Table of volume per atom and density: crystals that contain oxygen

We calculated the volume per atom and density of 17 crystals that contain oxygen with CHGNet 0.3.0, using the chgnet package. The results are collected in the table. Mind that the mean atomic mass is not calculated here. It is fixed by the chemical formula.

```
crystal,structure,volume per atom (Å³),density (g/cm³),mean atomic mass (u)
Li3Ti8O16,P-4m2,11.24,3.609,24.4
Fe2PO5,I4_1/amd,11.70,3.949,27.8
Ca3TiNiO6,R-3c,12.24,3.980,29.3
CaMoO4,I4_1/a,13.60,4.070,33.3
LiNbO3,R-3,11.69,4.201,29.6
ScGaO3,R3c,10.96,4.928,32.5
MgGeO3,Cmcm,9.51,5.060,29.0
ZrHfTi2O8,C2/m,11.82,5.777,41.1
HfTiGe2O6,P4/mmm,12.73,6.099,46.8
Ba2LaSbO6,R-3,16.62,6.309,63.1
TaNbIn2O8,P2,12.59,6.942,52.6
ZnCdO2,P4/mmm,12.06,7.221,52.4
GdO,zinc blende,19.39,7.420,86.6
ZrHfTa2O8,C222,13.90,7.561,63.3
ScPb2SbO6,P4/mmm,13.81,8.145,67.7
TiAlBi2O6,P4/mmm,11.74,8.325,58.9
Hf3TiO8,P-43m,10.89,9.039,59.3
```

The volume per atom ranges from 9.51 Å³ for MgGeO3 to 19.39 Å³ for GdO. On the whole, a larger volume per atom goes together with a higher mean atomic mass in this table. One exception is Ca3TiNiO6. Its volume per atom is larger than that of Hf3TiO8 (12.24 Å³ against 10.89 Å³), and still its mean atomic mass, at 29.3 u, is lower than that of Hf3TiO8, at 59.3 u. Compare Fe2PO5 and TiAlBi2O6. Their volume per atom is close (11.70 Å³ against 11.74 Å³), their mean atomic mass is not (27.8 u against 58.9 u).